For this exercise we computed the formation energy, longitudinal speed of sound, Poisson's ratio and Debye temperature of 12 crystals of space group Fm-3m that contain rubidium with PBEsol, using VASP, and collected the results in the following table.

| crystal | formation energy (eV/atom) | longitudinal speed of sound (km/s) | Poisson's ratio | elastic Debye temperature (K) |
|---|---|---|---|---|
| Rb2NaYCl6 | -2.142 | 3.6 | 0.28 | 210 |
| Rb2PbCl6 | -1.355 | 2.4 | 0.29 | 142 |
| Cs3Rb | -0.007 | 1.3 | 0.34 | 45 |
| Rb2SiF6 | -3.197 | 3.1 | 0.31 | 209 |
| Rb2SnBr6 | -1.362 | 2.3 | 0.28 | 128 |
| Rb2SnCl6 | -1.549 | 2.6 | 0.27 | 160 |
| CsRbCd2Br6 | -1.347 | 3.2 | 0.31 | 174 |
| Rb2TiCl6 | -1.877 | 2.8 | 0.27 | 176 |
| RbLiTa2O6 | -2.653 | 7.1 | 0.25 | 584 |
| Rb2NbSbO6 | -2.089 | 7.4 | 0.21 | 625 |
| RbKCd2F6 | -2.420 | 4.6 | 0.34 | 296 |
| CsRbSb2O6 | -1.446 | 6.2 | 0.19 | 529 |

Of all the crystals here, Cs3Rb has the highest formation energy (-0.007 eV/atom), while Rb2SiF6 has the lowest (-3.197 eV/atom). If you plot the formation energy against the Debye temperature, most points follow a falling trend, so a higher Debye temperature usually means a lower formation energy. Contrary to this tendency, Rb2NbSbO6 has a higher Debye temperature than Rb2SiF6 (625 K against 209 K), while its formation energy is higher (-2.089 eV/atom against -3.197 eV/atom).